# Volume per atom and density of crystals that contain boron

For 11 crystals that contain boron, the volume per atom and density were computed at the PBE level with VASP 6.6.1. The table gives the results. The mean atomic mass column is computed from the chemical formula alone.

```
crystal,volume per atom (Å³),density (g/cm³),mean atomic mass (u)
Ga2B (I4_1/amd),14.77,5.6,50.1
GaB (CsCl type),12.19,5.5,40.3
PbB4 (Pmmm),15.66,5.3,50.1
Al5BAs6 (P31m),21.72,3.8,49.6
Zn3BH4 (P-43m),11.97,3.7,26.4
Al4B3Sb (P1),15.12,3.6,32.8
TiB (P6/mmm),13.73,3.5,29.3
BF (Cmmm),7.65,3.2,14.9
BF (P4_2/mmc),7.99,3.1,14.9
Al3BP2 (P1),16.89,2.5,25.6
Al3BN2 (P-4m2),15.62,2.1,20.0
```

- At the top of the density range stands Ga2B with 5.6 g/cm³. At the bottom stands Al3BN2 with 2.1 g/cm³.
- As the density grows, the mean atomic mass tends to grow with it, though not in every case.
- An exception appears between BF (Cmmm) (density 3.2 g/cm³, mean atomic mass 14.9 u) and Al3BP2 (density 2.5 g/cm³, mean atomic mass 25.6 u). The density is higher for BF (Cmmm), but its mean atomic mass is lower.
- A volume per atom of 16.89 Å³ for Al3BP2, against 7.65 Å³ for BF (Cmmm), explains why Al3BP2 is the less dense crystal even though its atoms are heavier.
- Averaged over the 4 crystals that contain aluminium, the density is 3.0 g/cm³. The remaining crystals average 4.3 g/cm³.